For 11 crystals of space group R-3, the minimum direct gaps were calculated with r2SCAN+rVV10, using VASP, and the results are collected in the following table. The geometries were not optimised in this step, having previously been relaxed with PBEsol. The mean atomic mass given in the table is not a result of the calculations but follows directly from the formula.

| crystal | minimum direct gap (eV) | mean atomic mass (u) |
|---|---|---|
| Al2O3 | 6.64 | 20 |
| ScAl3O6 | 5.81 | 22 |
| YAl3O6 | 5.60 | 27 |
| HfCdB2O6 | 5.21 | 41 |
| Li8GeO6 | 4.98 | 15 |
| MgTiO3 | 4.10 | 24 |
| Li8PbO6 | 3.19 | 24 |
| MnGeO3 | 1.98 | 35 |
| SICl | 1.71 | 65 |
| TiGeO3 | 1.64 | 34 |
| MnSnO3 | 0.79 | 44 |

In general, the minimum direct gap decreases as the mean atomic mass increases, although the correspondence is not strict. One departure concerns HfCdB2O6 and Li8PbO6. With a mean atomic mass of 41 u, HfCdB2O6 exceeds Li8PbO6 (24 u), while its minimum direct gap, at 5.21 eV, is larger than that of Li8PbO6, at 3.19 eV. Al2O3 stands at the upper end of the range, with a minimum direct gap of 6.64 eV, and MnSnO3 at the lower end, with 0.79 eV.